Calculations with MACE 0.3.16 at the MACE-MPA-0+D3(BJ) level supply the mean nearest-neighbour distance, formation energy and density of the 13 crystals with the spinel structure assembled in the table. Mean atomic masses are included for reference and follow from the formulas rather than from any calculation.

```
crystal	mean atomic mass (u)	mean nearest-neighbour distance (Å)	formation energy (eV/atom)	density (g/cm³)
Y2CdSe4	86.59	2.72	-1.54	5.01
CaY2Se4	76.25	2.80	-1.90	4.19
Lu2MgS4	71.78	2.51	-2.02	5.20
Al2CdSe4	68.89	2.57	-0.80	5.09
In2CdO4	58.01	2.20	-1.67	6.79
MgIn2O4	45.42	2.07	-2.10	5.85
Ga2CdO4	45.12	2.04	-1.86	6.44
Al2CdS4	42.09	2.43	-1.08	3.64
ZnGa2O4	38.40	1.99	-2.00	6.01
Sc2CdO4	38.05	2.13	-3.04	4.85
CdAl2O4	32.91	1.97	-2.64	5.17
MgGa2O4	32.54	1.98	-2.37	5.13
ZnAl2O4	26.19	1.93	-2.84	4.54
```

The data suggest that the mean nearest-neighbour distance is generally larger in crystals whose mean atomic mass is higher. One departure from the trend concerns MgIn2O4 and Al2CdS4. Although the mean atomic mass of MgIn2O4 is higher, at 45.42 u compared with 42.09 u, its mean nearest-neighbour distance is smaller, 2.07 Å against 2.43 Å. At one end of the range of mean nearest-neighbour distances stands CaY2Se4 with 2.80 Å, at the other ZnAl2O4 with 1.93 Å.